**Calculated effective electron mass, band gap and effective hole mass of crystals that contain sulfur**

The effective electron mass, band gap and effective hole mass given here for 8 crystals that contain sulfur were obtained by calculation, with r2SCAN as the method and VASP as the code. A prior relaxation with PBEsol provided the crystal structures on which these calculations are based. Unlike the other columns, the mean atomic mass comes from the formula of each crystal rather than from the calculations.

| crystal | mean atomic mass (u) | electron mass (mₑ) | band gap (eV) | hole mass (mₑ) |
|---|---|---|---|---|
| Li2SeC2SN2 (Pm) | 22 | 1.4 | 4.48 | 1.32 |
| Mg2ZnCdS4 (Pm) | 44 | 0.2 | 2.95 | 0.74 |
| Be3Cd3SeS5 (P3m1) | 50 | 0.3 | 2.19 | 0.64 |
| Mg2ZnCdS3O (Pm) | 42 | 0.3 | 1.80 | 0.71 |
| Zn5TeS4 (I-4m2) | 58 | 0.2 | 1.60 | 0.47 |
| Ga2S3 (R-3c) | 47 | 0.1 | 1.16 | 0.58 |
| NaNbS2 (P6_3/mmc) | 45 | 0.6 | 0.79 | 0.63 |
| Ga2Tl2TeSeS2 (Pma2) | 102 | 0.4 | 0.66 | 0.49 |

The largest band gap in this set belongs to Li2SeC2SN2 (4.48 eV), and the smallest band gap belongs to Ga2Tl2TeSeS2 (0.66 eV). For most pairs of crystals in the table, the one whose band gap is larger also has the larger effective hole mass. Not every pair fits the tendency. The band gap of Zn5TeS4 (1.60 eV) is larger than that of NaNbS2 (0.79 eV), but the effective hole mass of Zn5TeS4, 0.47 mₑ, is smaller than the 0.63 mₑ found for NaNbS2.